Calculations with WC in FLEUR MaX-R8.1 give the degree of spin polarisation near the Fermi level and density of states near the Fermi level of the 10 crystals that contain gallium listed in the table below. Before these calculations were made, the structures were relaxed with PBE, a different method. The mean atomic mass needs no calculation of this kind, since the formula determines it.

| crystal | structure | mean atomic mass (u) | degree of spin polarisation (%) | DOS within 0.2 eV of the Fermi level (states/eV per atom) |
|---|---|---|---|---|
| GaFe6Bi | P-6m2 | 77 | 3 | 0.674 |
| GaTlCo4Re2 | R-3m | 110 | 4 | 1.018 |
| GdGa2Ni | Cmmm | 89 | 5 | 0.594 |
| MnGa2Mo | P2_1/m | 73 | 8 | 0.596 |
| ZnGaFe6 | P2/m | 59 | 9 | 0.697 |
| Cr3Ga2Fe3C2 | P-4m2 | 49 | 16 | 0.850 |
| Ga2Fe3Mo3C2 | P-4m2 | 62 | 25 | 0.841 |
| GaNi2Ru | Heusler | 72 | 43 | 1.462 |
| SmGa3Pd | I-4m2 | 93 | 82 | 2.656 |
| SmGa3Pt | I-4m2 | 111 | 82 | 2.603 |

As a broad tendency, the crystals with the higher degree of spin polarisation near the Fermi level are also those with the higher density of states near the Fermi level, but the tendency admits exceptions. Exceptions exist, and ZnGaFe6 and GaTlCo4Re2 provide one. Although ZnGaFe6 has the higher degree of spin polarisation near the Fermi level of the two, 9 % against 4 %, its density of states near the Fermi level of 0.697 states/eV per atom is lower than that of GaTlCo4Re2, 1.018 states/eV per atom.